The table below lists the density of states near the Fermi level, surface energy and mean nearest-neighbour distance of 6 films that contain nitrogen, as calculated with PBEsol in GPAW.

```
crystal         crystal structure    film  DOS within 0.2 eV of the Fermi level (states/eV per atom)  surface energy (J/m²)  mean nearest-neighbour distance (Å)
TiNbN2(001)              I4_1/amd   4.3 Å                                                      0.767                  1.500                               2.1102
Nb2CN(11-20)                 P3m1   6.5 Å                                                      0.541                  1.729                               1.9751
Ti2N(001)                I4_1/amd  11.0 Å                                                      0.612                  2.145                               2.0404
Hf3TiN2(010)                 Amm2  15.0 Å                                                      0.696                  2.567                               2.1493
NbCrN(100)                 P4/nmm   6.0 Å                                                      0.812                  3.368                               1.9900
Ta2NbN3(10-10)              P-62m  18.0 Å                                                      0.312                  3.531                               2.0535
```

The mean nearest-neighbour distance ranges from 1.9751 Å for Nb2CN(11-20) to 2.1493 Å for Hf3TiN2(010). In this set of crystals, the mean nearest-neighbour distance shows no clear dependence on the density of states near the Fermi level.